Computed with MACE-MPA-0+D3(BJ) (MACE 0.3.16): minimum optical phonon frequency and maximum zone-centre phonon frequency without LO shift for 12 crystals of space group C2/m.

```
crystal     min. optical phonon at Γ (cm⁻¹)  max. phonon at Γ, no LO shift (cm⁻¹)
ScCuBr4                              -32.90                                   265
YScIn2N4                             102.07                                   514
Na3GaO3                              -34.76                                   663
Ce3HfO8                               48.81                                   569
Ce3ZrO8                               59.97                                   561
HfSn2S6                               44.54                                   336
GaCuBr4                               40.56                                   217
AlGaSe3                              -52.55                                   297
Hf2Zn2GeO8                            67.84                                   684
Ce3SnO8                              107.79                                   561
Ce3TiO8                             -214.74                                   571
YSc2N3                               173.75                                   631
```

The minimum optical phonon frequency ranges from -214.74 cm⁻¹ for Ce3TiO8 to 173.75 cm⁻¹ for YSc2N3. The minimum optical phonon frequency says little about the maximum zone-centre phonon frequency without LO shift here. In the series Ce3TiO8 -214.74 cm⁻¹, Ce3ZrO8 59.97 cm⁻¹, Ce3HfO8 48.81 cm⁻¹, the minimum optical phonon frequency neither rises nor falls all the way.

The negative values here mark imaginary phonon frequencies, and those mean the structure isn't stable in this form.